**Computed density, formation energy and mean nearest-neighbour distance of crystals that contain platinum**

Let's start with the table. It holds the density, formation energy and mean nearest-neighbour distance of 6 crystals that contain platinum, all computed with PET-OMAD-S in UPET.

| crystal | structure | density (g/cm³) | formation energy (eV/atom) | mean nearest-neighbour distance (Å) |
|---|---|---|---|---|
| YPt5 | P6/mmm | 16.65 | −0.66 | 2.7184 |
| TiPt | CsCl type | 13.06 | −0.76 | 2.7172 |
| PtIrSi2 | P2_1/m | 12.70 | −0.77 | 2.4067 |
| Nb3Pt | Pm-3n | 11.64 | −0.43 | 2.6417 |
| TiPtSi2 | Pm | 8.20 | −0.61 | 2.4923 |
| Al4Pt | I4/mmm | 6.53 | −0.36 | 2.7352 |

As a rough pattern, crystals with a higher density tend to have a lower formation energy, though not every pair follows it. Not every pair fits. For YPt5 the density is 16.65 g/cm³ and for PtIrSi2 it is 12.70 g/cm³, so YPt5 is ahead there. Its formation energy, however, is higher: −0.66 eV/atom for YPt5, −0.77 eV/atom for PtIrSi2. If you scan the formation energy column, the top value belongs to Al4Pt with −0.36 eV/atom and the bottom value to PtIrSi2 with −0.77 eV/atom.